# Sheets that contain tellurium: electron affinity and band gap

This entry collects electron affinity and band gap for 11 sheets that contain tellurium. None of the values is measured: I calculated all of them in VASP with r2SCAN. The structures used here had been relaxed beforehand with r2SCAN+rVV10, not with the method of the calculations themselves.

```
crystal,form,electron affinity (eV),band gap (eV)
Sb4Te3Se3,single layer,4.7,0.42
SnBiSbTe4,2 layers,4.3,0.63
PbSb2Te4,2 layers,4.2,0.64
GeSnBi4Te8,2 layers,4.2,0.83
GeSnSb4Te8,2 layers,4.2,0.49
GeBi2Te4,2 layers,4.2,0.89
SnSb2Te4,single layer,4.1,0.78
MoTe4Br,2 layers,4.0,1.17
WMoTe4,3 layers,3.8,1.14
WTe2,2 layers,3.7,1.12
SnTe,3 layers,3.6,0.65
```

- Of the crystals listed, Sb4Te3Se3 has the largest electron affinity, 4.7 eV, and SnTe the smallest, 3.6 eV.
- A larger electron affinity mostly goes with a smaller band gap in this table.
- Compare GeBi2Te4 and SnTe. Although the electron affinity of GeBi2Te4 (4.2 eV) is larger than that of SnTe (3.6 eV), the band gap of GeBi2Te4 (0.89 eV) is larger than that of SnTe (0.65 eV).
- MoTe4Br and WTe2 depart from the tendency as well. Although MoTe4Br has the larger electron affinity of the two (4.0 eV versus 3.7 eV), its band gap (1.17 eV) is larger than that of WTe2 (1.12 eV).